The table lists density, density of states near the Fermi level and mean nearest-neighbour distance for 9 crystals that contain oxygen, calculated with WC in SIESTA 5.4.2. The mean atomic mass is derived from the formula rather than computed.

| crystal | structure | density (g/cm³) | DOS within 0.2 eV of the Fermi level (states/eV per atom) | mean atomic mass (u) | mean nearest-neighbour distance (Å) |
|---|---|---|---|---|---|
| NiAuO2 | R-3m | 10.60 | 0.521 | 72 | 1.9772 |
| Au2SnPbO4 | P-3m1 | 9.53 | 0.351 | 98 | 2.0940 |
| BaPbO3 | cubic perovskite | 8.08 | 0.423 | 79 | 2.3396 |
| InAgO | P4/mmm | 7.72 | 0.240 | 80 | 2.2942 |
| TiWO4 | I-4m2 | 7.55 | 0.298 | 49 | 1.9538 |
| YCuO3 | cubic perovskite | 6.34 | 0.203 | 40 | 2.0272 |
| ReMoO6 | P4mm | 5.81 | 0.158 | 47 | 1.8518 |
| KSrTi2O6 | P4/mmm | 4.45 | 0.440 | 32 | 2.1096 |
| Na2TiCrO6 | P4/mmm | 3.79 | 0.244 | 24 | 1.9965 |

A higher mean atomic mass generally goes with a higher density in this set. InAgO departs from this. Its mean atomic mass is higher than that of NiAuO2 (80 u against 72 u), yet its density is lower (7.72 g/cm³ against 10.60 g/cm³). The larger volume per atom of InAgO, 17.1 Å³ against 11.3 Å³ for NiAuO2, explains why it is less dense than NiAuO2 although its atoms are heavier. Of the crystals listed, NiAuO2 has the highest density (10.60 g/cm³) and Na2TiCrO6 the lowest density (3.79 g/cm³).